# On the elastic constant C33, elastic constant C44 and maximum zone-centre phonon frequency without LO shift of crystals of space group P3m1

Calculations with PET-OMAD-S+D3(BJ) in UPET 0.3.1 yield the elastic constant C33, elastic constant C44 and maximum zone-centre phonon frequency without LO shift for 10 crystals of space group P3m1. These values make up the table.

\begin{tabular}{lrrr}
\hline
crystal & C33 (GPa) & C44 (GPa) & max. phonon at Γ, no LO shift (cm⁻¹) \\
\hline
Zn2Cd4Se3S3 & 113 & 15.7 & 315.1 \\
MgZnSe2 & 97 & 12.3 & 302.6 \\
AlGaIn4N6 & 283 & 49.9 & 754.7 \\
AlGaIn4As6 & 124 & 23.1 & 355.0 \\
AlGaIn4P6 & 150 & 27.1 & 439.3 \\
Sc2AlGaN4 & 206 & 58.1 & 747.7 \\
Si2SnC3 & 442 & 107.6 & 864.6 \\
MgCdHgS3 & 92 & 12.7 & 361.1 \\
ZnCdTe2 & 95 & 15.4 & 189.2 \\
Al2Ga5InS8 & 54 & 13.5 & 450.8 \\
\hline
\end{tabular}

As a rule, a higher elastic constant C44 goes with a higher elastic constant C33, though the rule need not hold for every pair. Al2Ga5InS8 and MgZnSe2 form an exception. The elastic constant C44 of Al2Ga5InS8 (13.5 GPa) is higher than that of MgZnSe2 (12.3 GPa). Even so, the elastic constant C33 of Al2Ga5InS8 (54 GPa) is lower than that of MgZnSe2 (97 GPa). The elastic constant C44 falls steadily in the series AlGaIn4N6 49.9 GPa, AlGaIn4P6 27.1 GPa, AlGaIn4As6 23.1 GPa, in which one element descends its group. At 107.6 GPa, the elastic constant C44 of Si2SnC3 is the highest in the table. At the other end stands MgZnSe2, with 12.3 GPa. Averaged over the 3 crystals that contain sulfur, the elastic constant C44 is 14.0 GPa. For the remaining crystals the mean is 41.9 GPa.